**Band gaps for a set of crystals that contain mercury**

The table below gives the calculated band gaps of 8 crystals that contain mercury, obtained with MVS in VASP 6.6.1. Before the calculations, the structures were relaxed using r2SCAN. The mean atomic mass is not a calculated result but follows from the formula.

| crystal | band gap (eV) | mean atomic mass (u) |
|---|---|---|
| MgHg2S3 (Imm2) | 1.716 | 86.94 |
| Cu2HgSnSe4 (I-42m) | 0.303 | 95.28 |
| CdHg2S3 (Imm2) | 1.164 | 101.63 |
| Cd5HgTe6 (P31m) | 2.073 | 127.35 |
| Cd2HgTe3 (Cmc2_1) | 1.874 | 134.70 |
| Hg4Te2SeS (P3m1) | 0.228 | 146.07 |
| CdHg5Te6 (P31m) | 1.200 | 156.75 |
| HgTe (wurtzite) | 1.005 | 164.09 |

The band gap ranges from 0.228 eV for Hg4Te2SeS to 2.073 eV for Cd5HgTe6. Knowing the band gap of a crystal here says little about its mean atomic mass. Of the crystals listed, 4 contain cadmium. Their mean band gap is 1.578 eV, compared with 0.813 eV for the rest.